## Distance to the site's neighbours, gap between filled and empty levels and change in volume per atom of point defects in crystals that contain tellurium

For 9 point defects in crystals that contain tellurium, distance to the site's neighbours, gap between filled and empty levels and change in volume per atom were calculated with HSE06 using the unnamed code. The results are listed below.

| crystal | crystal structure | defect | mean distance to neighbours (Å) | gap between filled and empty levels (eV) | change in volume (%) |
|---|---|---|---|---|---|
| AlAgTe2 | I-42d | Cd-doped, cell of 32 atoms | 2.806 | 0.0 | 1.01 |
| AgInTe2 | I-42d | Sb-doped, cell of 32 atoms | 2.812 | 0.3 | -0.05 |
| Mg2Zn2Hg3Te7 | Cm | 7.14% Sb | 2.730 | 0.0 | -0.21 |
| GaHgSbTe | R3m | 12.5% Se | 2.680 | 0.2 | -0.75 |
| Ag2HgSiTe2Se2 | C2 | Au-doped, cell of 32 atoms | 2.699 | 0.0 | -0.97 |
| Mo3Te4 | R-3 | P-doped, cell of 28 atoms | 2.428 | 0.0 | -1.29 |
| AuSbTe | C2/c | P-doped, cell of 36 atoms | 3.055 | 0.0 | -1.96 |
| InCuTe2 | I-42d | S-doped, cell of 32 atoms | 2.454 | 1.0 | -2.08 |
| Sn3PbTe4 | Cmmm | As-doped, cell of 32 atoms | 2.972 | 0.0 | -2.22 |

Of all entries, Cd-doped AlAgTe2 shows the largest change in volume per atom and As-doped Sn3PbTe4 the smallest: 1.01 % against -2.22 %. Knowing distance to the site's neighbours gives no clear indication of change in volume per atom for these crystals. The 3 crystals that contain silver have a mean change in volume per atom of 0.00 %. The others average -1.42 %.